Computed Debye temperature and volume per atom for a set of crystals of two elements

Using GPAW with WC, we calculated the Debye temperature and volume per atom of 10 crystals of two elements. The table summarizes the values.

| crystal | elastic Debye temperature (K) | volume per atom (Å³) |
|---|---|---|
| MgSe (zinc blende) | 239.24 | 26.2 |
| ZrZn3 (Cu3Au type) | 345.14 | 16.1 |
| Mg2Ge (antifluorite) | 440.48 | 21.6 |
| PbSe (rock salt) | 204.89 | 28.3 |
| Mg2Pb (antifluorite) | 234.47 | 26.5 |
| NbAs (I4_1md) | 439.27 | 17.2 |
| Mg2Si (antifluorite) | 568.83 | 21.1 |
| AlP (zinc blende) | 534.75 | 20.5 |
| LaZn (CsCl type) | 224.95 | 25.2 |
| AlAs (wurtzite) | 374.44 | 22.9 |

The Debye temperature ranges from 204.89 K for PbSe to 568.83 K for Mg2Si. In most cases, a larger volume per atom goes together with a lower Debye temperature. One exception: Mg2Ge has a larger volume per atom than ZrZn3 (21.6 Å³ against 16.1 Å³), while the Debye temperature of Mg2Ge is higher (440.48 K against 345.14 K).